**Point defects in crystals that contain chlorine: gap between filled and empty levels and maximum atomic spin moment**

This table gives calculated values of the gap between filled and empty levels and maximum atomic spin moment for 16 point defects in crystals that contain chlorine. All calculations were carried out with PBEsol in VASP 6.6.1.

| crystal | crystal structure | defect | gap between filled and empty levels (eV) | max. spin moment of an atom (μB) |
|---|---|---|---|---|
| MnH4Cl2O2 | C2/m | Cr-doped, cell of 36 atoms | 0.80 | 4.454 |
| NaMnCl3 | R-3 | Na vacancy, cell of 29 atoms | 0.00 | 4.421 |
| CrClO | – | Ni-doped, sheet, cell of 24 atoms | 0.00 | 2.754 |
| FeAsCl | Pmn2_1 | Fe-on-As antisite, cell of 24 atoms | 0.30 | 2.621 |
| NaCoCl3 | Cmcm | Ca-doped, cell of 30 atoms | 0.00 | 2.388 |
| Cs2NaScCl6 | Fm-3m | Ti-doped, cell of 40 atoms | 0.00 | 0.857 |
| Rb2PtCl6 | Fm-3m | 16.7% Se | 0.00 | 0.490 |
| Cs2BrCl | P4/mmm | S-doped, +1.2% biaxial strain in the (001) plane, cell of 32 atoms | 0.00 | 0.476 |
| Cs2AgAuCl6 | I4/mmm | Se-doped, cell of 30 atoms | 0.00 | 0.464 |
| YClO | P4/nmm | Y vacancy, cell of 23 atoms | 0.00 | 0.429 |
| CdCl2 | – | 14.3% Sb, sheet | 0.57 | 0.345 |
| RbCl | rock salt | Cl interstitial, cell of 33 atoms | 0.00 | 0.324 |
| Ag2BrCl | R-3m | Hg-doped, cell of 28 atoms | 0.00 | 0.261 |
| Cs2NaAlCl6 | Fm-3m | Cl vacancy, cell of 29 atoms | 0.10 | 0.158 |
| Sr3AsCl3 | Pm-3m | H interstitial, cell of 29 atoms | 0.25 | 0.138 |
| NaCl | rock salt | Na vacancy, cell of 53 atoms | 0.00 | 0.065 |

Cr-doped MnH4Cl2O2 has the largest maximum atomic spin moment in the table, at 4.454 μB, whereas the smallest maximum atomic spin moment belongs to the Na vacancy in NaCl, at 0.065 μB. The gap between filled and empty levels and the maximum atomic spin moment do not appear to be related in any clear way for these crystals.